**Computed substitution energy and change in volume per atom for point defects in crystals that contain tin**

Each row is one of 17 point defects in crystals that contain tin, and the columns give its substitution energy and change in volume per atom as calculated with MACE-MPA-0 using MACE.

```
crystal     crystal structure                                                              defect  substitution energy (eV)  change in volume (%)
HfSnO4                   Cmmm                                          Bi-doped, cell of 24 atoms                       7.8                 2.963
CdSnP2                    R3m                                          In-doped, cell of 28 atoms                      −0.3                 0.139
HfSn3S8                  R-3m                                          Sb-doped, cell of 24 atoms                       0.7                 0.626
Si9Sn                     R3m                                          Al-doped, cell of 40 atoms                      −0.3                −1.223
SnO2                 P4_2/mnm  N-doped, −0.8% biaxial strain in the (001) plane, cell of 24 atoms                       4.4                 0.189
Cu2ZnSnSe4                I-4                                          Cl-doped, cell of 40 atoms                      −0.1                 0.610
IrSn2                fluorite                                          Cd-doped, cell of 24 atoms                       0.6                −0.132
Zn2Sn3O8               P6_3mc                                          In-doped, cell of 26 atoms                      −0.4                 2.621
Sn4TeS7                   R3m                                          In-doped, cell of 24 atoms                      −0.1                −0.088
La3Sn4                   Cmcm                                          Ge-doped, cell of 28 atoms                       0.0                −1.254
Sr3Sn2O7                 Cmcm                                          Nb-doped, cell of 24 atoms                      −3.2                 0.268
ZnSnP2                  I-42d                                          Pd-doped, cell of 32 atoms                       1.1                −1.869
Hf2SiSnO8               I-4m2                                          Ta-doped, cell of 24 atoms                       2.2                −1.549
SnC                      P3m1                                           B-doped, cell of 24 atoms                      −1.2                −0.284
GeSnC2                   P3m1                                          Ga-doped, cell of 32 atoms                       0.2                −0.221
Ni9Sn2Sb               P4/mmm                                          Fe-doped, cell of 48 atoms                       0.6                 0.404
GeSn                     Imm2                                           P-doped, cell of 30 atoms                       0.1                −0.622
```

Knowing the change in volume per atom of a crystal here tells you little about its substitution energy. Bi-doped HfSnO4 has the largest change in volume per atom, 2.963 %, and Pd-doped ZnSnP2 the smallest, −1.869 %. The 5 crystals that contain oxygen have a mean change in volume per atom of 0.898 %, the others one of −0.326 %.